For 11 crystals of space group Cm I computed the mean nearest-neighbour distance, Poisson's ratio and estimated Vickers hardness with PBEsol. The calculations were carried out in VASP 6.6.1, and the table summarizes the results.

```
crystal        mean nearest-neighbour distance (Å)  Poisson's ratio  estimated Vickers hardness (GPa)
B3SbAsP                                       2.02           0.1605                             17.95
Al4SbAs3                                      2.48           0.2702                              5.45
Al2GaIn2P5                                    2.40           0.2766                              6.15
GaIn2SbAs2                                    2.56           0.2815                              4.15
Al3Ga2InAs3P3                                 2.40           0.2658                              6.28
SiGe                                          2.38           0.2112                              8.49
Al4Sb2AsP                                     2.48           0.2721                              5.12
Al2InSb2As                                    2.57           0.2796                              4.25
AlIn2AsP2                                     2.46           0.2865                              5.18
AlIn3SbAsP2                                   2.51           0.2920                              4.39
Al2AsP                                        2.39           0.2727                              6.42
```

As a rule, though not without exception, a crystal with a higher estimated Vickers hardness has a lower Poisson's ratio here. I find a departure from this tendency in Al2GaIn2P5 and Al4Sb2AsP. The estimated Vickers hardness is 6.15 GPa for Al2GaIn2P5 and 5.12 GPa for Al4Sb2AsP, so it is higher for Al2GaIn2P5, yet the Poisson's ratio of Al2GaIn2P5, 0.2766, is higher than the 0.2721 of Al4Sb2AsP. At 0.2920, the Poisson's ratio of AlIn3SbAsP2 is the highest in the table. The lowest Poisson's ratio, 0.1605, belongs to B3SbAsP. I note that such calculations cannot tell whether each of these crystals can actually be made, and some exist only as hypothetical structures.